# Table of density of states near the Fermi level and formation energy: crystals that contain copper

The following 17 crystals that contain copper were calculated with PBEsol in Quantum ESPRESSO 7.5, and the table reports their density of states near the Fermi level and formation energy.

```
crystal	DOS within 0.2 eV of the Fermi level (states/eV per atom)	formation energy (eV/atom)
Ca2CuCl2O2 (I4/mmm)	0.12	-2.142
Na2CuO2 (I4/mmm)	0.51	-1.052
KVCu3S4 (P-43m)	0.47	-0.594
SrCu2Si2 (I4/mmm)	0.32	-0.405
InCuSe2 (R3m)	0.13	-0.358
CoCuSi2 (Pmn2_1)	0.35	-0.287
Mg3Cu3P4 (P-43m)	0.47	-0.208
NiCu2Pt (C2/m)	0.61	-0.091
AlIn5Cu3 (P3m1)	0.33	-0.032
Ti2CuAg (P4/mmm)	1.25	-0.013
Sc2V2NiCu (P4/mmm)	0.91	0.021
Co2CuPt (Pmmm)	1.07	0.043
CoNi2Cu (P3m1)	1.12	0.051
CoCu4 (R-3m)	0.57	0.064
CuSn4As3 (P-6m2)	0.48	0.128
Cu2AgIr (Pmm2)	0.76	0.263
CoNiCu4 (R-3m)	1.23	0.628
```

The highest formation energy in the table belongs to CoNiCu4 (0.628 eV/atom), and the lowest to Ca2CuCl2O2 (-2.142 eV/atom). The densities of states near the Fermi level and formation energies broadly follow each other: where the density of states near the Fermi level is higher, the formation energy is mostly higher too. One departure concerns Na2CuO2 and AlIn5Cu3. The density of states near the Fermi level is 0.51 states/eV per atom for Na2CuO2 and 0.33 states/eV per atom for AlIn5Cu3, while the formation energy is -1.052 eV/atom and -0.032 eV/atom respectively, so the formation energy of Na2CuO2 is lower despite the higher density of states near the Fermi level. Another exception concerns Ti2CuAg and CuSn4As3. Although the density of states near the Fermi level of Ti2CuAg (1.25 states/eV per atom) is higher than that of CuSn4As3 (0.48 states/eV per atom), the formation energy of Ti2CuAg (-0.013 eV/atom) is lower than that of CuSn4As3 (0.128 eV/atom).